Calculated maximum zone-centre phonon frequency without LO shift, formation energy and minimum optical phonon frequency of crystals that contain tin

Using MACE, the maximum zone-centre phonon frequency without LO shift, formation energy and minimum optical phonon frequency were calculated at the MACE-MPA-0+D3(BJ) level for 8 crystals that contain tin, and the values are summarised in the following table.

| crystal | max. phonon at Γ, no LO shift (cm⁻¹) | formation energy (eV/atom) | min. optical phonon at Γ (cm⁻¹) |
|---|---|---|---|
| SnSiO4 (C2/c) | 1129.2 | -2.19 | -141.1 |
| KGaSnO4 (P6_3) | 847.5 | -1.87 | -103.6 |
| BaTiSnPbO6 (I-4) | 721.7 | -2.48 | -41.2 |
| Si2SnCO8 (P3) | 1143.6 | -2.12 | -108.4 |
| GeSn3O8 (Cmmm) | 742.9 | -1.90 | 107.2 |
| ZnHgSnTe3 (Cm) | 175.9 | -0.14 | 21.5 |
| TiSn3Se3S5 (Pm) | 312.4 | -0.67 | -60.9 |
| ZnSnO2 (P3m1) | 554.0 | -1.31 | -32.0 |

ZnHgSnTe3 shows the highest formation energy (-0.14 eV/atom) and BaTiSnPbO6 the lowest (-2.48 eV/atom). Broadly speaking, the maximum zone-centre phonon frequency without LO shift and the formation energy move in opposite directions: where the former is higher, the latter is usually lower. The comparison of KGaSnO4 with BaTiSnPbO6 runs counter to this trend. Although KGaSnO4 has the higher maximum zone-centre phonon frequency without LO shift of the two (847.5 cm⁻¹ against 721.7 cm⁻¹), its formation energy is higher (-1.87 eV/atom against -2.48 eV/atom). A negative frequency in this table should be read as an imaginary one, and any such mode indicates that the structure is unstable in the form considered.